**Crystals of three elements: Fermi velocity and density of states at the Fermi level**

The table lists Fermi velocity and density of states at the Fermi level for 6 crystals of three elements, calculated with PBE in FLEUR. All crystal structures come from a prior relaxation with PBEsol. Mean atomic mass is fixed by the formula and is not a calculated quantity.

| crystal | structure | mean Fermi velocity (×10⁵ m/s) | mean atomic mass (u) | DOS at the Fermi level (states/eV per atom) |
|---|---|---|---|---|
| MgCoTe2 | P-4m2 | 2.9 | 85 | 0.970 |
| TaAl2Co | I-4m2 | 3.2 | 73 | 0.610 |
| VNiAu | Imm2 | 3.2 | 102 | 0.737 |
| CuIrMo2 | Pmm2 | 4.0 | 112 | 0.695 |
| YTaC2 | R-3m | 5.7 | 73 | 0.164 |
| YHfC2 | R-3m | 6.0 | 73 | 0.483 |

In most cases, the higher the Fermi velocity, the lower the density of states at the Fermi level. CuIrMo2 and TaAl2Co depart from this. The Fermi velocity of CuIrMo2 is higher (4.0 ×10⁵ m/s against 3.2 ×10⁵ m/s), but its density of states at the Fermi level is higher (0.695 states/eV per atom against 0.610 states/eV per atom).